Below are the calculated minimum optical phonon frequency, elastic constant C44, elastic constant C33 and shear modulus of 10 crystals of space group P3m1 that contain phosphorus. The calculations used PET-OMat-S as implemented in UPET.

| crystal | min. optical phonon at Γ (cm⁻¹) | C44 (GPa) | C33 (GPa) | shear modulus (GPa) |
|---|---|---|---|---|
| MnCdPI | 30.4 | 2 | 86 | 5.9 |
| CaGeP2 | 50.0 | 2 | 111 | 6.5 |
| Mg4SiSn3P8 | 45.6 | 21 | 99 | 22.6 |
| AlGaAuP3 | 56.7 | 22 | 137 | 28.3 |
| ScInPN | 90.6 | 23 | 130 | 29.4 |
| Al3In3As5P | 32.7 | 27 | 121 | 31.7 |
| Al3Ga3SbP5 | 41.6 | 35 | 154 | 40.1 |
| AlGa2P3 | 73.3 | 44 | 161 | 48.9 |
| GaB2PN2 | 108.6 | 34 | 473 | 53.4 |
| B3P2N | 200.7 | 154 | 498 | 145.5 |

The mean elastic constant C44 is 70 GPa for the 3 crystals that contain nitrogen and 22 GPa for all other entries. As a rule, though not without exceptions, the shear modulus is higher for crystals whose elastic constant C44 is higher. The comparison of Al3Ga3SbP5 with GaB2PN2 runs against the tendency: the elastic constant C44 of Al3Ga3SbP5 is higher (35 GPa against 34 GPa), whereas its shear modulus is lower (40.1 GPa against 53.4 GPa).